Below are the calculated substitution energy and change in volume per atom of 18 point defects in crystals that contain carbon. The calculations used r2SCAN as implemented in VASP 6.6.1.

| crystal | crystal structure | defect | substitution energy (eV) | change in volume (%) |
|---|---|---|---|---|
| SrHfB2C2 | P-3m1 | O-doped, cell of 24 atoms | -0.654 | 5.244 |
| Y2H2C | P-3m1 | Si-doped, cell of 30 atoms | 1.065 | 4.234 |
| Si5C | I-4m2 | As-doped, cell of 30 atoms | -1.746 | 4.004 |
| HfC | rock salt | Br-doped, cell of 32 atoms | 2.747 | 3.600 |
| Hf2TiCN2 | P3m1 | S-doped, cell of 24 atoms | 0.611 | 3.407 |
| GeCS4 | I-4 | Sb-doped, cell of 30 atoms | 1.562 | 3.220 |
| Hf2InC | P6_3/mmc | Si-doped, cell of 32 atoms | 3.265 | 3.084 |
| SiC | wurtzite | As-doped, cell of 48 atoms | 4.907 | 2.989 |
| HfMoCN | P3m1 | P-doped, cell of 36 atoms | 2.366 | 2.906 |
| SrC2 | I4/mmm | Ba-doped, cell of 24 atoms | 0.337 | 2.674 |
| Ge2PbC3 | P3m1 | Sn-doped, cell of 24 atoms | 0.382 | 2.643 |
| Si3Ge2C | P3m1 | Sn-doped, cell of 24 atoms | 1.248 | 2.506 |
| Ti3NbAl2C2 | P3m1 | Zr-doped, cell of 32 atoms | 0.157 | 1.301 |
| TiSiC2 | P3m1 | Ga-doped, cell of 36 atoms | 2.110 | 0.937 |
| TaNb2SiC4 | P3m1 | N-doped, cell of 32 atoms | -1.830 | -0.522 |
| GeC | zinc blende | P-doped, cell of 32 atoms | 0.976 | -1.505 |
| Si7Ge6C | R3 | B-doped, cell of 28 atoms | 0.863 | -2.711 |
| Ge4SnC | P3m1 | Ga-doped, cell of 24 atoms | -0.829 | -2.812 |

No clear connection between substitution energy and change in volume per atom can be seen among these crystals. In change in volume per atom, the table spans from Ga-doped Ge4SnC, at -2.812 %, up to O-doped SrHfB2C2, at 5.244 %.

All defects considered here are neutral. Their energies refer to atoms exchanged with the pure elements.